We calculated the density and elastic constant C11 of 11 crystals that contain yttrium with PBEsol, using VASP. The table collects the results.

```json
[
  {"crystal": "NaYS2", "structure": "R-3m", "density (g/cm³)": 3.31, "C11 (GPa)": 111},
  {"crystal": "YAl3", "structure": "Cu3Au type", "density (g/cm³)": 3.75, "C11 (GPa)": 165},
  {"crystal": "YScAl2N4", "structure": "P-42m", "density (g/cm³)": 3.87, "C11 (GPa)": 194},
  {"crystal": "Y3Al2InN6", "structure": "P31m", "density (g/cm³)": 4.86, "C11 (GPa)": 201},
  {"crystal": "YGaN2", "structure": "P-4m2", "density (g/cm³)": 5.37, "C11 (GPa)": 225},
  {"crystal": "YGaN2", "structure": "P-6m2", "density (g/cm³)": 5.43, "C11 (GPa)": 190},
  {"crystal": "Y6GaInC2", "structure": "Fm-3m", "density (g/cm³)": 5.45, "C11 (GPa)": 184},
  {"crystal": "Y2CuAgO4", "structure": "P-6m2", "density (g/cm³)": 5.50, "C11 (GPa)": 183},
  {"crystal": "YGa3N4", "structure": "P-43m", "density (g/cm³)": 5.72, "C11 (GPa)": 209},
  {"crystal": "YNbPd", "structure": "I4mm", "density (g/cm³)": 7.98, "C11 (GPa)": 126},
  {"crystal": "YRh", "structure": "CsCl type", "density (g/cm³)": 8.24, "C11 (GPa)": 165}
]
```

The density ranges from 3.31 g/cm³ for NaYS2 up to 8.24 g/cm³ for YRh. Knowing the density of a crystal in this table tells us little about its elastic constant C11. If we group by whether the crystals contain aluminium, the 3 that do average 4.16 g/cm³ in density, and the others 5.88 g/cm³.